## Table of density, volume per atom and maximum atomic spin moment for crystals that contain nickel

For 6 crystals that contain nickel I computed density, volume per atom and maximum atomic spin moment at the PBE level in GPAW 26.7.0. The table gives the values.

<table>
<tr><th>crystal</th><th>density (g/cm³)</th><th>volume per atom (Å³)</th><th>max. spin moment of an atom (μB)</th></tr>
<tr><td>CoNi3W8 (Pm-3m)</td><td>14.69</td><td>16.1</td><td>1.10</td></tr>
<tr><td>MnNi3 (Cu3Au type)</td><td>8.46</td><td>11.3</td><td>3.15</td></tr>
<tr><td>Fe3Ni2Pt (P4/mmm)</td><td>10.76</td><td>12.3</td><td>2.74</td></tr>
<tr><td>Fe2CoNi (P-6m2)</td><td>8.36</td><td>11.4</td><td>2.47</td></tr>
<tr><td>MnNiGeSn (F-43m)</td><td>7.52</td><td>16.8</td><td>3.60</td></tr>
<tr><td>MnFeCo3Ni3 (P4mm)</td><td>8.55</td><td>11.3</td><td>2.99</td></tr>
</table>

The largest value of density in this set, 14.69 g/cm³, is that of CoNi3W8. The smallest, 7.52 g/cm³, is that of MnNiGeSn. As a rule, the maximum atomic spin moment is smaller where the density is higher, though not in every case.

An exception is MnFeCo3Ni3: its density (8.55 g/cm³) is higher than that of Fe2CoNi (8.36 g/cm³), yet its maximum atomic spin moment (2.99 μB) is larger than that of Fe2CoNi (2.47 μB). I separated the 3 crystals that contain manganese from the rest. Their mean density is 8.18 g/cm³, that of the rest 11.27 g/cm³.